### Results for crystals that contain indium: volume per atom, formation energy and density

Calculations with r2SCAN+D3(BJ)-ATM in the unnamed plane-wave code provided the volume per atom, formation energy and density of the 9 crystals that contain indium collected in the following table.

| crystal | structure | volume per atom (Å³) | formation energy (eV/atom) | density (g/cm³) |
|---|---|---|---|---|
| Li2In2SeS3 | C2 | 23.25 | -1.15 | 3.7 |
| In2AsP | P-4m2 | 26.78 | -0.36 | 5.2 |
| Sc2AlInN4 | Cm | 10.86 | -1.38 | 5.5 |
| In3Sb2As | P3m1 | 32.57 | -0.23 | 5.6 |
| InCuSe2 | P-4m2 | 24.27 | -0.54 | 5.8 |
| GaInGe2Te6 | P312 | 31.22 | -0.21 | 5.8 |
| In2Sn | antifluorite | 30.28 | 0.06 | 6.4 |
| ScAlIn2N4 | Fmmm | 11.22 | -0.79 | 6.6 |
| YGa6InN8 | C2/m | 10.57 | -0.32 | 7.2 |

Among the crystals in the table, In3Sb2As has the largest volume per atom, at 32.57 Å³, and YGa6InN8 has the smallest volume per atom, at 10.57 Å³. The table shows a tendency for the formation energy to increase along with the volume per atom, such that crystals with a larger volume per atom mostly have a higher formation energy.

One deviation concerns Li2In2SeS3 and YGa6InN8. The volume per atom is larger for Li2In2SeS3, at 23.25 Å³ against 10.57 Å³, but the formation energy of Li2In2SeS3, -1.15 eV/atom, is lower than that of YGa6InN8, -0.32 eV/atom. Another exception concerns In3Sb2As, whose volume per atom of 32.57 Å³ is larger than the 30.28 Å³ of In2Sn, while its formation energy of -0.23 eV/atom is nonetheless lower than the 0.06 eV/atom of In2Sn. On average, the volume per atom is 10.88 Å³ for the 3 crystals that contain nitrogen and 28.06 Å³ for the others.